Below are 11 crystals that contain aluminium. Their density, volume per atom and formation energy come from calculations with PBE in VASP 6.6.1.

| crystal | density (g/cm³) | volume per atom (Å³) | formation energy (eV/atom) |
|---|---|---|---|
| AlGa4Sb5 (I-4) | 5.05 | 30.049 | -0.162 |
| TaAlO4 (P-4m2) | 7.45 | 10.099 | -2.721 |
| Al6GaSb7 (R3m) | 4.25 | 30.224 | -0.165 |
| Ti2AlGa (P4/mmm) | 5.00 | 15.977 | -0.437 |
| La2AlAg5 (R-3m) | 7.66 | 22.862 | -0.238 |
| AlGa2In9As12 (Cm) | 5.16 | 28.152 | -0.257 |
| La5AlO9 (R3) | 5.96 | 16.085 | -3.337 |
| Al12Mo (Im-3) | 3.20 | 16.774 | -0.120 |
| Al12Cu3Pt (Im-3m) | 4.86 | 15.157 | -0.155 |
| Al12CuPt3 (Im-3m) | 6.65 | 15.181 | -0.360 |
| LaLu2AlO6 (P3m1) | 7.87 | 12.913 | -3.157 |

Al12Mo has the highest formation energy in the table, at -0.120 eV/atom. La5AlO9 has the lowest formation energy, at -3.337 eV/atom. The formation energy and the density tend to move in opposite directions. A crystal with a higher formation energy usually has a lower density. La2AlAg5 does not fit the trend when compared with Ti2AlGa. It has the higher formation energy of the two (-0.238 eV/atom and -0.437 eV/atom). However, its density is higher (7.66 g/cm³ and 5.00 g/cm³). TaAlO4 and La5AlO9 are also an exception. TaAlO4 has the higher formation energy (-2.721 eV/atom against -3.337 eV/atom), but its density is higher (7.45 g/cm³ against 5.96 g/cm³). 3 crystals in the table contain oxygen. Their mean formation energy is -3.072 eV/atom. The other crystals have a mean formation energy of -0.237 eV/atom.